### Minimum direct gap and ionisation energy across a set of films with (110) faces that contain germanium

This table collects calculated values for 14 films with (110) faces that contain germanium. The properties shown are minimum direct gap and ionisation energy, and every value comes from HSE06@PBE calculations in GPAW. The atomic positions and cell shapes come from an earlier relaxation with PBEsol.

```
crystal,crystal structure,film,minimum direct gap (eV),ionisation energy (eV)
ZrPtGe(110),half-Heusler,10.8 Å,0.55,4.1
SiGe7(110),C2/m,"13.0 Å, H-capped",1.14,4.7
SiGe(110),zinc blende,"7.9 Å, H-capped",1.84,4.9
Si3Ge2C3(110),Fmm2,9.5 Å,0.74,5.0
Si3Ge(110),Pmn2_1,"10.4 Å, H-capped",2.20,5.3
SiGe2Sn(110),I-42d,"4.1 Å, H-capped",2.66,5.3
GePbSe2(110),–,"9 Å, Ge at the surface",1.13,5.5
Mg2Si3GeN6(110),–,"10 Å, Ge at the surface",3.61,6.0
Na2ZnGeO4(110),C222_1,10.9 Å,4.39,6.8
GeS2(110),I-42d,5.9 Å,3.10,7.4
In2Ge2O7(110),C2/m,15.7 Å,3.62,8.8
GeO2(110),rutile,15.7 Å,3.18,9.2
GeSnO4(110),I4_1md,6.9 Å,3.42,9.3
SiGeO4(110),I4_1md,8.6 Å,4.87,9.8
```

In this table, a higher ionisation energy mostly comes with a larger minimum direct gap. We should read this as a tendency, since not every pair of crystals follows it. We can see an exception when we compare GeO2(110) with Na2ZnGeO4(110). GeO2(110) has the higher ionisation energy (9.2 eV against 6.8 eV), and yet its minimum direct gap of 3.18 eV is smaller than the 4.39 eV of Na2ZnGeO4(110). The 5 crystals that contain oxygen have a mean minimum direct gap of 3.90 eV, while the rest have a mean of 1.89 eV. The crystal with the largest minimum direct gap is SiGeO4(110) (4.87 eV), and the one with the smallest minimum direct gap is ZrPtGe(110) (0.55 eV).